# Calculated volume per atom and density of crystals of two elements

The volume per atom and density were calculated for 15 crystals of two elements. The method is PBEsol+D4. The program is GPAW 26.7.0. The mean atomic mass comes from the formula, not from the calculations.

| crystal | structure | volume per atom (Å³) | mean atomic mass (u) | density (g/cm³) |
|---|---|---|---|---|
| TiB2 | P6/mmm | 8.2 | 23 | 4.7 |
| TiS2 | CdI2 type | 17.3 | 37 | 3.6 |
| GaF | zinc blende | 21.1 | 44 | 3.5 |
| CuCl2 | P4/mmm | 24.4 | 45 | 3.1 |
| ScAs | rock salt | 19.4 | 60 | 5.1 |
| MoP | WC type | 13.9 | 63 | 7.6 |
| TiSe2 | CdI2 type | 19.9 | 69 | 5.7 |
| TiRh3 | Cu3Au type | 13.6 | 89 | 10.9 |
| GaSb | zinc blende | 27.8 | 96 | 5.7 |
| SbAs | R3m | 24.1 | 98 | 6.8 |
| NbRu3 | Cu3Au type | 14.1 | 99 | 11.7 |
| TiAu | CsCl type | 16.5 | 122 | 12.3 |
| SnTe | rock salt | 30.0 | 123 | 6.8 |
| MnPt3 | Cu3Au type | 14.3 | 160 | 18.6 |
| NiPt3 | Cu3Au type | 13.8 | 161 | 19.3 |

The largest value of the density is 19.3 g/cm³, for NiPt3. The smallest is 3.1 g/cm³, for CuCl2. Crystals with a higher mean atomic mass mostly have a higher density. One exception is CuCl2. It has a higher mean atomic mass than TiB2 (45 u against 23 u), but a lower density (3.1 g/cm³ against 4.7 g/cm³). CuCl2 has heavier atoms, yet it is less dense than TiB2. The reason is that its atoms take up more room. The volume per atom is 24.4 Å³ for CuCl2 and 8.2 Å³ for TiB2. A further exception is GaSb compared with MoP. The mean atomic mass of GaSb is higher, 96 u compared with 63 u. Yet its density, 5.7 g/cm³, is lower than the 7.6 g/cm³ of MoP. The atoms of GaSb are heavier than those of MoP. They also take more room, with 27.8 Å³ per atom against 13.9 Å³. That makes GaSb the less dense of the two.